Each of the 16 films that contain zinc below is given with its minimum direct gap, electron affinity and ionisation energy. These were calculated with HSE06@PBE in GPAW. All calculations start from structures relaxed with r2SCAN.

| crystal | crystal structure | film | minimum direct gap (eV) | electron affinity (eV) | ionisation energy (eV) |
|---|---|---|---|---|---|
| ZnSiN2(100) | Pna2_1 | 5.2 Å | 3.760 | 2.867 | 6.4 |
| Zn2BeTeS2(010) | Imm2 | 7.8 Å | 2.478 | 2.938 | 5.4 |
| ZnS(110) | zinc blende | 3.9 Å | 4.014 | 2.939 | 7.0 |
| ZnTe(10-10) | P6_3mc | 3.7 Å | 2.756 | 3.218 | 6.0 |
| ZnPbS2(11-20) | R3m | 7.8 Å | 2.733 | 3.229 | 5.7 |
| ZnCdHgTe3(100) | Imm2 | 4.5 Å | 2.325 | 3.263 | 5.6 |
| Zn3SeS2(010) | Imm2 | 5.8 Å | 3.112 | 3.342 | 6.4 |
| ZnSb(001) | Pbca | 4.0 Å | 1.615 | 3.537 | 4.8 |
| Zn2CdSeS2(100) | I-4m2 | 5.9 Å | 2.812 | 3.601 | 6.4 |
| CdZnS2(11-20) | R3m | 5.9 Å | 3.027 | 3.652 | 6.7 |
| ZnSe(10-10) | wurtzite | 13.8 Å | 2.634 | 3.693 | 6.3 |
| ZnGa2S4(101) | I-42m | 4.7 Å | 3.345 | 3.760 | 7.1 |
| ZnHgSeS(11-20) | P3m1 | 6.1 Å | 2.550 | 3.973 | 6.5 |
| Zn3SO2(110) | Cmc2_1 | 10.2 Å | 3.199 | 4.355 | 7.5 |
| ZnSnO3(0001) | R-3 | 14.0 Å | 3.639 | 4.538 | 8.2 |
| ZnIn2Se4(101) | I-42m | 5.1 Å | 2.473 | 4.609 | 6.8 |

The minimum direct gap is largest for ZnS(110) (4.014 eV) and smallest for ZnSb(001) (1.615 eV). Where the minimum direct gap is larger, the ionisation energy is mostly higher as well. Compare ZnTe(10-10) and ZnIn2Se4(101). The minimum direct gap is larger for ZnTe(10-10) (2.756 eV) than for ZnIn2Se4(101) (2.473 eV). The ionisation energy is lower for ZnTe(10-10) (6.0 eV) than for ZnIn2Se4(101) (6.8 eV).